**Computed mean nearest-neighbour distance, Poisson's ratio, estimated Vickers hardness and transverse speed of sound of selected crystals that contain indium**

The mean nearest-neighbour distance, Poisson's ratio, estimated Vickers hardness and transverse speed of sound given here for 7 crystals that contain indium are calculated values (SevenNet-l3i5, SevenNet).

| crystal | mean nearest-neighbour distance (Å) | Poisson's ratio | estimated Vickers hardness (GPa) | transverse speed of sound (km/s) |
|---|---|---|---|---|
| In2SbAs (P3m1) | 2.73 | 0.33 | 2.38 | 1.7 |
| Al2In2Sb3As (Pmm2) | 2.67 | 0.33 | 2.60 | 1.9 |
| Al2In4As5P (Cm) | 2.56 | 0.30 | 3.89 | 2.3 |
| In6As4PN (Pmm2) | 2.49 | 0.30 | 3.70 | 2.1 |
| Al10GaInAs12 (Amm2) | 2.49 | 0.29 | 4.61 | 2.8 |
| In3SbP2 (I-4m2) | 2.65 | 0.28 | 3.59 | 2.2 |
| Ga4In2AsP5 (Cm) | 2.42 | 0.25 | 5.48 | 2.9 |

Of the crystals in the table, In2SbAs has the largest mean nearest-neighbour distance (2.73 Å) and Ga4In2AsP5 the smallest mean nearest-neighbour distance (2.42 Å). In general, the mean nearest-neighbour distance is smaller where the estimated Vickers hardness is higher. One deviation concerns Al2In4As5P and In6As4PN: with 3.89 GPa against 3.70 GPa, Al2In4As5P has the higher estimated Vickers hardness, yet its mean nearest-neighbour distance, 2.56 Å, is larger than the 2.49 Å of In6As4PN.